# Crystals that contain copper, band gaps

Table of band gaps for 12 crystals that contain copper. The calculations were done in VASP 6.6.1 with PBEsol0. The structures used here were relaxed with PBEsol first. The column for mean atomic mass is just taken from the formula, no calculation involved.

```
crystal,structure,band gap (eV),mean atomic mass (u)
Li2CuCl3,P-3m1,5.150,30.63
AlGaCu2O4,P-3m1,3.594,35.97
ScGaCu2O4,P-3m1,3.211,38.22
AlCuCl4,P-42c,5.164,38.72
ScCuS2,P3m1,2.449,43.16
GaInCu2O4,P-3m1,2.524,46.95
Cu8SO3,P-42m,2.726,49.04
MgCuHBr2,P2/m,3.819,49.73
InCu3Rh2O6,C2/m,2.989,50.61
K5CuSb2,R-3m,2.137,62.82
SrHfCu10,P6/mmm,0.000,75.13
Zn2InCuSe4,I-42m,2.096,78.13
```

Roughly speaking, band gap runs against mean atomic mass: a higher mean atomic mass mostly goes with a smaller band gap. Compare MgCuHBr2 with ScCuS2: mean atomic mass is 49.73 u and 43.16 u, band gap is 3.819 eV and 2.449 eV. So MgCuHBr2 has the higher mean atomic mass but the larger band gap. The band gap runs from 0.000 eV for SrHfCu10 up to 5.164 eV for AlCuCl4.